# Crystals of space group Fddd and their calculated lattice parameter b and lattice parameter c

Using Quantum ESPRESSO with LDA, we computed the lattice parameter b and lattice parameter c of 8 crystals of space group Fddd, and the table reports the results.

```
crystal   b (Å)   c (Å)
Na2SeO4  9.9093  12.390
Na2SO4   9.5634  12.103
ZrSi2    8.5557   8.865
HfSi2    8.4637   8.767
Al2Ru    7.9192   8.702
MoSi2    7.9226   8.669
TiSi2    8.1230   8.429
VSi2     7.8781   8.295
```

Of all entries, Na2SeO4 shows the largest lattice parameter b and VSi2 the smallest, at 9.9093 Å and 7.8781 Å respectively. Crystals with a larger lattice parameter b tend to have a larger lattice parameter c as well, although the trend is not strict. An example that departs from the trend is TiSi2. Its lattice parameter b of 8.1230 Å lies above the 7.9192 Å of Al2Ru, yet its lattice parameter c is smaller: 8.429 Å against 8.702 Å. In the series TiSi2 8.1230 Å, ZrSi2 8.5557 Å, HfSi2 8.4637 Å, only one element changes, moving down a group of the periodic table, but the lattice parameter b does not change in one direction throughout. Averaged over the 5 crystals that contain silicon, the lattice parameter b is 8.1886 Å. For the remaining crystals, the average is 9.1306 Å.